# Point defects in crystals that contain indium: distance to the site's neighbours and change in volume per atom

Recorded below are the distance to the site's neighbours and change in volume per atom of 10 point defects in crystals that contain indium. Every value was calculated with PBE using the unnamed code.

```
crystal      crystal structure                                                             defect  mean distance to neighbours (Å)  change in volume (%)
Al2In3N5                   R3m                                         Ti-doped, cell of 40 atoms                           1.9503                −0.891
AlGa2In3P6                  Cm                                          C-doped, cell of 36 atoms                           2.1733                −2.591
ScInN2                    P3m1                                          C-doped, cell of 36 atoms                           2.1947                 0.456
In2Ge2O7                 Fd-3m                                         Bi-doped, cell of 44 atoms                           2.2306                 4.305
In2AsN                     R3m  C-doped, −2% biaxial strain in the (0001) plane, cell of 28 atoms                           2.2506                 0.511
Al2Ga3In3N8                 Cm                                         Pb-doped, cell of 32 atoms                           2.2641                 4.074
YInN2                     Imm2                                         Cd-doped, cell of 32 atoms                           2.4735                −0.337
ZnIn2Se4                   I-4                      10% Hf, −1% biaxial strain in the (001) plane                           2.5491                 1.113
NaSrIn3P4                P-43m                                         Hg-doped, cell of 36 atoms                           2.5759                 1.399
AlIn5As6                    Cm                                                           16.7% Sn                           2.7864                 4.450
```

No crystal in the table exceeds AlIn5As6 with 16.7% Sn in distance to the site's neighbours (2.7864 Å), and none falls below Ti-doped Al2In3N5 (1.9503 Å). The change in volume per atom and the distance to the site's neighbours broadly go together: crystals whose change in volume per atom is larger mostly have a larger distance to the site's neighbours. The tendency fails for Bi-doped In2Ge2O7 relative to Cd-doped YInN2: the change in volume per atom is larger for Bi-doped In2Ge2O7 (4.305 %, as against −0.337 %), whereas the distance to the site's neighbours is smaller (2.2306 Å, as against 2.4735 Å). Another exception is found for Pb-doped Al2Ga3In3N8 and ZnIn2Se4 with 10% Hf. The change in volume per atom of Pb-doped Al2Ga3In3N8 (4.074 %) is larger than that of ZnIn2Se4 with 10% Hf (1.113 %), whereas the distance to the site's neighbours of Pb-doped Al2Ga3In3N8, at 2.2641 Å, is smaller than the 2.5491 Å obtained for ZnIn2Se4 with 10% Hf. For the 5 crystals that contain nitrogen, the mean distance to the site's neighbours comes to 2.2266 Å. The remaining crystals average 2.4631 Å.